## Computed formation energy, density and volume per atom for crystals that contain nickel

We calculate the formation energy, density and volume per atom of 8 crystals that contain nickel with PBEsol, using SIESTA, and collect the values in the table below. The formula alone fixes the mean atomic mass, so this column is not a calculated result.

| crystal | structure | mean atomic mass (u) | formation energy (eV/atom) | density (g/cm³) | volume per atom (Å³) |
|---|---|---|---|---|---|
| Ni2Cu3AgSn2 | Pmm2 | 82 | 0.032 | 9.568 | 14.2 |
| NiCu4Au3Sn4 | Amm2 | 115 | -0.058 | 11.128 | 17.1 |
| InNiSn | Cm | 97 | -0.101 | 8.358 | 19.4 |
| Ta2Ni | I4/mcm | 140 | -0.252 | 15.317 | 15.2 |
| Hf2NiRuSi2 | R-3m | 95 | -0.385 | 9.327 | 17.0 |
| NiPdSi2 | P2_1/m | 55 | -0.565 | 6.916 | 13.3 |
| Ti2NiPt3Si2 | Pm | 99 | -0.747 | 11.497 | 14.4 |
| ZnNi3O4 | Pm-3m | 38 | -0.832 | 7.078 | 9.0 |

Where the density is higher, the mean atomic mass is mostly higher too. Ni2Cu3AgSn2 departs from this tendency: its density is higher than that of InNiSn (9.568 g/cm³ against 8.358 g/cm³), yet its mean atomic mass is lower (82 u against 97 u). Although InNiSn has the heavier atoms, it has the lower density. The reason is the volume per atom: 19.4 Å³ for InNiSn against 14.2 Å³ for Ni2Cu3AgSn2. The extra room more than offsets the extra mass. Of all entries, Ta2Ni reaches the highest density (15.317 g/cm³), while NiPdSi2 shows the lowest (6.916 g/cm³).